## Comparing degree of spin polarisation near the Fermi level, density of states near the Fermi level and net spin moment per atom across crystals that contain manganese

For 15 crystals that contain manganese, we worked out the degree of spin polarisation near the Fermi level, density of states near the Fermi level and net spin moment per atom. The method was PBEsol, and the program was FLEUR. The table shows the values. The mean atomic mass is fixed by the formula. The calculations do not change it.

\begin{tabular}{lrrrr}
\hline
crystal & degree of spin polarisation (\%) & DOS within 0.2 eV of the Fermi level (states/eV per atom) & mean atomic mass (u) & net moment per atom (μB) \\
\hline
MnCr3Si4 (R3) & 9.70 & 0.97 & 40.4 & 0.284 \\
MnAl2Ni3 (P4/mmm) & 20.73 & 0.55 & 47.5 & 0.698 \\
MnNi3Pt4 (P4mm) & 19.25 & 1.44 & 126.4 & 0.741 \\
MnFe2CoB2 (Cm) & 2.85 & 0.71 & 41.2 & 0.829 \\
MnGe (P2\_13) & 9.81 & 0.70 & 63.8 & 0.916 \\
Mn2CoIrGe2 (P-6m2) & 4.37 & 0.71 & 84.4 & 0.987 \\
Mn2CoSb (F-43m) & 95.71 & 0.79 & 72.6 & 1.002 \\
MnCoNi3Pt3 (P-4m2) & 50.84 & 1.07 & 109.4 & 1.096 \\
MnAuP (P-62m) & 29.97 & 0.76 & 94.3 & 1.112 \\
MnFeNi5Pd (P4/mmm) & 33.43 & 0.76 & 63.8 & 1.200 \\
Mn3Ge (Cu3Au type) & 63.49 & 1.10 & 59.4 & 1.249 \\
Mn2PBr (R-3m) & 27.35 & 0.67 & 55.2 & 1.355 \\
MnFe2Ni2Pt3 (Pmm2) & 41.93 & 0.95 & 108.7 & 1.454 \\
Mn3Fe2Pt (P-3m1) & 72.49 & 0.83 & 78.6 & 1.826 \\
MnRh (CsCl type) & 76.54 & 0.78 & 78.9 & 2.018 \\
\hline
\end{tabular}

The highest degree of spin polarisation near the Fermi level belongs to Mn2CoSb, with 95.71 %. The lowest degree of spin polarisation near the Fermi level belongs to MnFe2CoB2, with 2.85 %. There is a trend in the table. Crystals with a larger net spin moment per atom tend to have a higher degree of spin polarisation near the Fermi level. Mn2PBr does not fit the trend when compared with Mn2CoSb. It has the larger net spin moment per atom of the two (1.355 μB and 1.002 μB). However, its degree of spin polarisation near the Fermi level is lower (27.35 % and 95.71 %).